I ran PBE+D3(BJ) calculations in Quantum ESPRESSO for 9 crystals that contain iodine, and the table gives the band gap, electronic permittivity, minimum optical phonon frequency and maximum zone-centre phonon frequency without LO shift that came out of them.

| crystal | band gap (eV) | electronic relative permittivity | min. optical phonon at Γ (cm⁻¹) | max. phonon at Γ, no LO shift (cm⁻¹) |
|---|---|---|---|---|
| Mg2IBr3 (P3m1) | 3.03 | 3.715 | 19.8 | 321.85 |
| BaI2 (P-62m) | 2.95 | 4.538 | 34.1 | 110.10 |
| AlIO (Pmmn) | 2.15 | 4.641 | 49.6 | 704.51 |
| LuIO (P4/nmm) | 3.20 | 4.982 | 52.5 | 538.84 |
| InSbI3Cl3 (P3) | 1.97 | 5.101 | 48.6 | 235.83 |
| MgZnI4 (P2/m) | 1.97 | 5.147 | 46.1 | 248.66 |
| PbI2 (CdI2 type) | 2.19 | 6.331 | 62.5 | 110.42 |
| Sn2I3Br (P3m1) | 1.69 | 6.529 | 17.6 | 154.05 |
| SbI3 (P-31m) | 1.73 | 7.721 | 35.9 | 168.84 |

A larger band gap usually goes with a lower electronic permittivity here. LuIO and BaI2 go against this: with 3.20 eV against 2.95 eV, LuIO has the larger band gap, while its electronic permittivity (4.982) is higher than that of BaI2 (4.538).